# Density and Young's modulus of crystals of space group R-3m that contain aluminium

Using the unnamed code, the density and Young's modulus were calculated at the r2SCAN level for 15 crystals of space group R-3m that contain aluminium, and the values are summarised in the following table. Unlike the other columns, the mean atomic mass is obtained from the formula rather than from the calculations.

| crystal | density (g/cm³) | mean atomic mass (u) | Young's modulus (GPa) |
|---|---|---|---|
| AlFeAu2O4 | 9.582 | 67.6 | 167 |
| ZrAlC2 | 5.132 | 35.6 | 215 |
| AlGaCu2O4 | 5.749 | 36.0 | 201 |
| Y3AlN4 | 5.562 | 43.7 | 241 |
| Ti3AlN4 | 5.104 | 28.3 | 486 |
| AlAu | 11.075 | 112.0 | 56 |
| InAlN2 | 6.763 | 42.5 | 348 |
| AlCu | 5.643 | 45.3 | 131 |
| HfZn3Al3 | 6.046 | 65.1 | 138 |
| Sc3AlN4 | 4.268 | 27.2 | 385 |
| AlAg | 6.817 | 67.4 | 78 |
| AlPd | 7.576 | 66.7 | 155 |
| AlInAu2O4 | 9.680 | 75.0 | 131 |
| AlRh | 7.763 | 64.9 | 200 |
| AlGaAg2O4 | 6.803 | 47.1 | 149 |

The Young's modulus broadly decreases as the mean atomic mass increases across the table. AlFeAu2O4 and AlCu depart from this pattern: with 67.6 u against 45.3 u, AlFeAu2O4 has the higher mean atomic mass, yet its Young's modulus of 167 GPa is higher than the 131 GPa found for AlCu. The Young's modulus diminishes with each step down the group in the series AlCu 131 GPa, AlAg 78 GPa, AlAu 56 GPa, in which all other elements are kept the same.